For 8 crystals of space group R-3c, the band gaps were obtained from WC calculations carried out with FLEUR, and the results are collected in the following table. Before the calculations, the structures were relaxed with PBEsol. Mean atomic masses are fixed by the chemical formula and therefore require no calculation.

```
crystal  mean atomic mass (u)  band gap (eV)
Mn2Te3                  98.54            0.0
LaNiO3                  49.12            0.0
NiSbO3                  45.69            0.0
Fe2S3                   41.57            0.0
Rh2O3                   50.76            0.6
IrF3                    62.30            1.1
SrHfO3                  62.82            4.1
AlBO3                   17.16            5.8
```

No clear relation between the band gap and the mean atomic mass appears in this table.